The data set covers 15 crystals that contain iodine. Their band gaps are computed values, from PBEsol calculations run in FLEUR. Before these calculations, all geometries had been optimised using PBE+D3(BJ). The mean atomic mass is not a calculated result. It follows directly from the chemical formula.

```
crystal    structure  mean atomic mass (u)  band gap (eV)
CdIBr           P3m1                 106.4            2.0
Zn2IN           P3m1                  67.9            0.2
Sr2CuI2O2     I4/mmm                  74.9            0.0
Mg2PI            R3m                  51.6            1.1
SbI3             R-3                 125.6            1.9
InAgI4          P2/m                 121.7            0.5
SbAsI6            R3                 119.8            1.8
PbI2       CdI2 type                 153.7            2.1
CdI2            R-3m                 122.1            1.9
LuTlPI           R3m                 134.3            1.5
CuAuICl         Pmm2                 105.7            0.0
CuAgI2        P2_1/m                 106.3            1.0
AsI3             R-3                 113.9            2.0
NaAuICl         Pmm2                  95.6            0.7
CuSbI2Cl2       P3m1                  85.0            0.0
```

CuAuICl and CuAgI2 have nearly the same mean atomic mass (105.7 u and 106.3 u) but clearly different values of band gap (0.0 eV and 1.0 eV). On the whole, mean atomic mass and band gap rise together: where the mean atomic mass is higher, the band gap tends to be larger as well. One counter-example is CuAuICl, whose mean atomic mass of 105.7 u is higher than the 51.6 u of Mg2PI. Even so, its band gap is smaller, at 0.0 eV compared with 1.1 eV. Of the crystals in the table, 4 contain copper. Their mean band gap is 0.2 eV, whereas the others average 1.4 eV.